For 11 crystals that contain chromium, we calculated the band gap on the k-point mesh and net spin moment per atom with PBE+U, running VASP. Here is what came out. Gaps under 0.1 eV are given as zero. Calculations of this kind don't show whether all of these crystals can be made, and some of them exist only on paper.

```
crystal	structure	gap on the k-point mesh (eV)	net moment per atom (μB)
Ba3Ta2CrO9	C2/m	1.14	0.3
SrCr2Sb2O8	R-3	0.87	0.5
Cs2V4CrO13	Cm	0.99	0.1
Ca4ZrCr3O12	Cmmm	0.00	0.3
SrCr2P2O10	Fddd	0.00	0.3
Cr3AgO2F6	P2_1/c	1.83	0.2
Rb2VCrF10	Pmc2_1	1.12	0.0
Zn2Cr3SbO8	C2/m	0.39	0.2
CrWO4	Cmmm	1.65	0.7
YSc2CrO6	Cmc2_1	2.00	0.3
Cr2FeBiO8	P-3m1	0.00	0.4
```

As far as this table goes, the band gap on the k-point mesh and the net spin moment per atom look unrelated. Compare Ba3Ta2CrO9 and Rb2VCrF10. Their band gap on the k-point mesh values, 1.14 eV and 1.12 eV, are nearly equal, whereas their net spin moment per atom values, 0.3 μB and 0.0 μB, are clearly apart.